Calculation of transverse speed of sound and shear modulus for crystals of four elements

Below, 9 crystals of four elements are listed together with their transverse speed of sound and shear modulus, which were obtained from SevenNet-0 calculations in SevenNet 0.13.0.

| crystal | structure | transverse speed of sound (km/s) | shear modulus (GPa) |
|---|---|---|---|
| ZrTi2TaO8 | Cmm2 | 3.695 | 79.6 |
| Sn4BiSb3O14 | R-3m | 3.053 | 65.2 |
| ZrHfGe2O8 | P2 | 2.454 | 35.9 |
| Th2SiGeTe2 | P4/mmm | 1.859 | 28.9 |
| FeTeO4F | C2/c | 2.450 | 25.5 |
| Na2YS2F | Cmmm | 2.824 | 22.0 |
| Sn4Te2SeS | C2/m | 1.801 | 19.3 |
| KBa4Bi3O | I4/mcm | 1.446 | 11.9 |
| CaCuAuSn2 | P1 | 1.092 | 9.1 |

Where the transverse speed of sound is higher, the shear modulus is mostly higher too. Against the trend, a higher transverse speed of sound is found for Na2YS2F than for Th2SiGeTe2 (2.824 km/s and 1.859 km/s), whereas the shear modulus of Na2YS2F is lower: 22.0 GPa, compared with 28.9 GPa.

Among the crystals, 5 contain oxygen. Their mean shear modulus is 43.6 GPa, against 19.8 GPa for the remainder. The shear modulus ranges from 9.1 GPa for CaCuAuSn2 to 79.6 GPa for ZrTi2TaO8.